Crystals that contain mercury: volume per atom and density

Below are 14 crystals that contain mercury. The columns give their volume per atom and density. These values come from r2SCAN calculations in VASP 6.6.1. The column for mean atomic mass needs no calculation. It follows directly from the formula.

```
crystal        structure  mean atomic mass (u)  volume per atom (Å³)  density (g/cm³)
Hg3SnTe2Se2         Pmmm                141.70                26.817            8.774
ZnHgS2               R3m                 82.52                22.650            6.050
ZnHgPbS3              C2                 94.89                23.252            6.777
Mg5HgO6           P4/mmm                 34.84                10.538            5.490
Hg2SeS             P-4m2                128.05                27.893            7.623
Hg3Sb2             Pn-3m                169.06                31.836            8.818
Ga2HgTe4             I-4                121.49                32.714            6.167
ZnHg3Se2S2          Pmm2                111.15                25.992            7.101
CdHg4Te4Se            P1                150.41                34.231            7.297
ZnCdHg4Te3Se3         Cm                133.32                31.248            7.085
HgPt3O6             Cmmm                 88.18                12.037           12.165
Na2HgO2           I4/mmm                 55.71                15.226            6.076
Na2HgSnTe2S2        Fmm2                 85.58                32.398            4.386
Hg3TeSe2           P-3m1                147.89                25.250            9.726
```

The mean atomic mass mostly grows with the volume per atom. A few crystals may break this pattern. Compare Na2HgSnTe2S2 with Hg3TeSe2. The volume per atom is larger for Na2HgSnTe2S2, at 32.398 Å³ against 25.250 Å³. The mean atomic mass of Na2HgSnTe2S2, 85.58 u, is nevertheless lower than that of Hg3TeSe2, 147.89 u. 3 crystals contain oxygen. Their mean volume per atom is 12.600 Å³. The mean for the others is 28.571 Å³.

Calculations of this kind do not show whether all of these crystals can be made. Some exist only on paper.